The table below lists the densities of 9 crystals of space group P-4m2, which I calculated with PBE in the unnamed plane-wave code. I have included the mean atomic mass, but it was not calculated in the same sense as the other columns. It comes from the formula alone.

| crystal | mean atomic mass (u) | density (g/cm³) |
|---|---|---|
| Ir3Sn | 173.8 | 16.3 |
| MgCd3Te4 | 109.0 | 5.1 |
| GaIn3As4 | 89.2 | 5.3 |
| AgBr2 | 89.2 | 4.4 |
| Ga3InAs4 | 78.0 | 5.2 |
| Rb4SrCaSi2 | 65.7 | 3.0 |
| Ga5InP6 | 54.1 | 4.1 |
| GaAlN2 | 31.2 | 4.6 |
| Si3O2 | 23.3 | 2.8 |

On the whole, crystals with a higher mean atomic mass also have a higher density, though the rule is not strict. Compare Rb4SrCaSi2 and GaAlN2. The mean atomic mass is 65.7 u for Rb4SrCaSi2 and 31.2 u for GaAlN2, the density 3.0 g/cm³ and 4.6 g/cm³. Here the crystal with the higher mean atomic mass has the lower density, contrary to the trend.

Although the atoms of Rb4SrCaSi2 are heavier, it is less dense than GaAlN2. The reason is that they take up more room, 36.41 Å³ per atom against 11.20 Å³. Of the crystals in the table, Ir3Sn has the highest density (16.3 g/cm³) and Si3O2 the lowest (2.8 g/cm³).